Calculated density of states near the Fermi level, Debye temperature, longitudinal speed of sound and Poisson's ratio, crystals that contain germanium

14 crystals that contain germanium, each with its density of states near the Fermi level, Debye temperature, longitudinal speed of sound and Poisson's ratio. The numbers come from my PBEsol calculations in VASP 6.6.1.

| crystal | DOS within 0.2 eV of the Fermi level (states/eV per atom) | elastic Debye temperature (K) | longitudinal speed of sound (km/s) | Poisson's ratio |
|---|---|---|---|---|
| LiAlGe (half-Heusler) | 0.0 | 497 | 6.2 | 0.1624 |
| GeSn (zinc blende) | 0.0 | 253 | 4.1 | 0.2572 |
| GeSn (Pmma) | 0.1 | 238 | 4.0 | 0.2787 |
| CaGe2 (P6_3mc) | 0.1 | 322 | 4.7 | 0.2395 |
| WMoSi2Ge2 (P4/mmm) | 0.1 | 575 | 6.8 | 0.1759 |
| HfGeS (P4/nmm) | 0.2 | 404 | 5.3 | 0.2307 |
| BaGeO3 (cubic perovskite) | 0.2 | 582 | 6.7 | 0.2073 |
| WSiGe (P4/mmm) | 0.2 | 533 | 6.3 | 0.1870 |
| MnCoRhGe (F-43m) | 0.3 | 415 | 5.8 | 0.3373 |
| CuAuGe2 (P-3m1) | 0.3 | 224 | 3.8 | 0.3761 |
| SiGe (rock salt) | 0.4 | 317 | 5.2 | 0.3583 |
| Ni3Ge2 (P-6m2) | 0.5 | 393 | 5.6 | 0.3423 |
| Mo3Ge (Pm-3n) | 0.5 | 483 | 6.5 | 0.2859 |
| CdCoNiGe (P4mm) | 0.6 | 348 | 4.9 | 0.3318 |

The Debye temperature and the longitudinal speed of sound tend to rise together in this table. LiAlGe and Mo3Ge go against this. LiAlGe has the higher Debye temperature (497 K against 483 K), yet its longitudinal speed of sound is lower: 6.2 km/s against 6.5 km/s. The longitudinal speed of sound is highest for WMoSi2Ge2, with 6.8 km/s, and lowest for CuAuGe2, with 3.8 km/s.